A table of point defects in crystals that contain platinum with their outward shift of the neighbours and defect formation energy

In this exercise we look at 13 point defects in crystals that contain platinum. For each one, the outward shift of the neighbours and defect formation energy were calculated with r2SCAN, using VASP.

| crystal | crystal structure | defect | mean outward shift of neighbours (Å) | defect formation energy (eV) |
|---|---|---|---|---|
| PtIrMo6 | Pm-3 | Ir-on-Pt antisite, cell of 32 atoms | -0.01 | -0.1 |
| PdPt3S4 | Fmmm | Pd-on-Pt antisite (site 2 of 2), cell of 24 atoms | 0.01 | 0.1 |
| TiPt7Si8 | Pm | Si vacancy (site 2 of 8), cell of 31 atoms | 0.01 | 0.9 |
| Pt7Sb | Fm-3m | Pt vacancy (next to 12 Pt), cell of 31 atoms | -0.05 | 0.9 |
| Al8CuPtW2 | P4/mmm | Pt-on-Al antisite, cell of 24 atoms | -0.05 | 1.0 |
| Cu5Pt | Cmmm | Cu vacancy (site 2 of 3), cell of 35 atoms | -0.02 | 1.2 |
| PtSb2 | Pa-3 | Sb-on-Pt antisite, cell of 24 atoms | 0.18 | 1.6 |
| CuPt | R-3m | Pt vacancy, cell of 31 atoms | -0.05 | 1.9 |
| PdPt3Si3Ge | Pm | Pt vacancy (next to 1 Ge, 2 Pd, 2 Pt and 5 Si), cell of 31 atoms | -0.09 | 2.3 |
| Ti2Ga2PtRh | P-6m2 | Ti vacancy, cell of 35 atoms | -0.04 | 2.3 |
| ScPtSb | half-Heusler | Pt vacancy, cell of 23 atoms | -0.07 | 2.4 |
| Pt4SiGe | C2/m | Pt-on-Ge antisite, cell of 24 atoms | 0.08 | 2.5 |
| ZnPt3O6 | Cmmm | Pt vacancy (4-fold site), cell of 29 atoms | -0.02 | 3.0 |

The highest defect formation energy in the table belongs to the Pt vacancy in ZnPt3O6 (3.0 eV). The lowest belongs to the Ir-on-Pt antisite in PtIrMo6 (-0.1 eV). In this set of crystals, knowing the outward shift of the neighbours tells us little about the defect formation energy.